The table below collects the band gap, refractive index and effective hole mass for 6 crystals that contain silicon, computed with r2SCAN+D3(BJ)-ATM in the unnamed code. One column doesn't come from the calculations at all. The mean atomic mass follows directly from each formula.

<table>
<tr><th>crystal</th><th>band gap (eV)</th><th>long-wavelength refractive index</th><th>hole mass (mₑ)</th><th>mean atomic mass (u)</th></tr>
<tr><td>ZnSiO3 (R3c)</td><td>4.64</td><td>1.928</td><td>2.0</td><td>28.3</td></tr>
<tr><td>Mg2SiGeP4 (I-4)</td><td>1.70</td><td>2.838</td><td>0.4</td><td>34.2</td></tr>
<tr><td>Zn4SiSnO8 (F-43m)</td><td>2.08</td><td>2.019</td><td>2.4</td><td>38.3</td></tr>
<tr><td>SiGeSn2O8 (I-4m2)</td><td>2.59</td><td>1.951</td><td>2.7</td><td>38.8</td></tr>
<tr><td>MgCdSi2P4 (I-4)</td><td>1.70</td><td>2.939</td><td>0.4</td><td>39.6</td></tr>
<tr><td>Zn2SiGeP4 (I-4)</td><td>1.38</td><td>3.161</td><td>0.3</td><td>44.4</td></tr>
</table>

If we look down the refractive index column, Zn2SiGeP4 has the highest refractive index, 3.161, while ZnSiO3 has the lowest refractive index, 1.928. Most of the time, the crystal with the larger band gap is the one with the lower refractive index. Here's one grouping: 3 crystals that contain oxygen, with a mean refractive index of 1.966, and the others, with a mean of 2.979.